Listed in the table are the net spin moment per atom and band gap of 11 crystals that contain fluorine, computed with PBE using the GPAW code. Keep in mind that a different method, PBEsol, was used to relax the crystal structures before these calculations were done.

```
crystal           structure  net moment per atom (μB)  band gap (eV)
K2AgRuF6              Fm-3m                       0.1           0.00
TiOF                   R-3m                       0.3           0.00
CuSnF6                  R-3                       0.1           0.00
NaTlNiF4               I4mm                       0.3           0.83
Na2MnF4              I4/mmm                       0.0           1.05
ZnCd2NiF8              Immm                       0.2           1.46
ZrNiF6                Fm-3m                       0.2           1.75
Li2MnF6               P-31m                       0.3           2.27
Li2MnF6               P-3m1                       0.3           2.36
Li2MnF6               P-31c                       0.3           2.49
CsMnF3     cubic perovskite                       0.0           3.05
```

The mean band gap is 2.24 eV for the 5 crystals that contain manganese and 0.67 eV for all other crystals in the table. In this table the band gap and the net spin moment per atom show no clear relation to each other.